## Data brief: minimum direct gaps of crystals of three elements

The minimum direct gaps of 12 crystals of three elements were computed at the PBEsol+D3(BJ) level with Quantum ESPRESSO 7.5. The table below gives the results. The calculations used structures relaxed beforehand with PBEsol. The mean atomic mass in the table was not a calculated result but followed from the formula.

\begin{tabular}{lrrr}
\hline
crystal & structure & mean atomic mass (u) & minimum direct gap (eV) \\
\hline
Mg3ZnO4 & C2/m & 25.29 & 3.67 \\
B4Sb3As & I-42m & 60.43 & 0.77 \\
AlGa2P3 & I-4m2 & 43.23 & 1.67 \\
SrGa2As2 & P2\_1/c & 75.38 & 1.19 \\
Cd3PbS4 & Amm2 & 84.08 & 1.51 \\
CsPbBr3 & cubic perovskite & 115.96 & 1.43 \\
Mg3Te2Se & Imm2 & 67.85 & 2.10 \\
LiCuS2 & Pnnm & 33.65 & 0.91 \\
MgSiAs2 & Pna2\_1 & 50.56 & 1.53 \\
Mg3ZnS4 & C2/m & 33.32 & 1.92 \\
KLaS2 & R-3m & 60.53 & 2.77 \\
KLaTe2 & R-3m & 108.30 & 2.05 \\
\hline
\end{tabular}

Mg3ZnO4 had the largest minimum direct gap, at 3.67 eV, and B4Sb3As the smallest, at 0.77 eV. Sorting by the mean atomic mass did not bring the minimum direct gap into any clear order here.

With an almost equal mean atomic mass, at 60.43 u and 60.53 u, B4Sb3As and KLaS2 still differed in the minimum direct gap, at 0.77 eV and 2.77 eV. Averaged over the 3 crystals that contain arsenic, the minimum direct gap was 1.16 eV, against 2.00 eV for the rest.